## Calculated maximum atomic spin moment and density of states near the Fermi level for crystals of space group P4/mmm that contain oxygen

Below are maximum atomic spin moment and density of states near the Fermi level for 6 crystals of space group P4/mmm that contain oxygen. Every value is a calculated result. The calculations used PBEsol and were run in the unnamed plane-wave code. The results say nothing about whether every crystal can be made. Some of these crystals exist only on paper.

| crystal | max. spin moment of an atom (μB) | DOS within 0.2 eV of the Fermi level (states/eV per atom) |
|---|---|---|
| Ba2TiFeO6 | 2.6 | 0.170 |
| HfRuPb2O6 | 0.6 | 0.389 |
| Ca2TiFeO6 | 2.5 | 0.186 |
| Sr2TiFeO6 | 2.5 | 0.181 |
| Ni8CO | 0.6 | 1.341 |
| Ba2ZrRuO6 | 0.4 | 0.423 |

Of all crystals in the table, Ba2TiFeO6 has the largest maximum atomic spin moment, with 2.6 μB. Ba2ZrRuO6 has the smallest, with 0.4 μB. Sorting by maximum atomic spin moment gives a rough picture of the density of states near the Fermi level. Crystals with a larger maximum atomic spin moment mostly have a lower density of states near the Fermi level. Compare Ni8CO with Ba2ZrRuO6. The maximum atomic spin moment is 0.6 μB for Ni8CO and 0.4 μB for Ba2ZrRuO6, so it is larger for Ni8CO. The density of states near the Fermi level is 1.341 states/eV per atom for Ni8CO and 0.423 states/eV per atom for Ba2ZrRuO6, which is higher for Ni8CO. Averaged over the 3 crystals that contain titanium, the maximum atomic spin moment is 2.5 μB. Averaged over the others, it is 0.5 μB.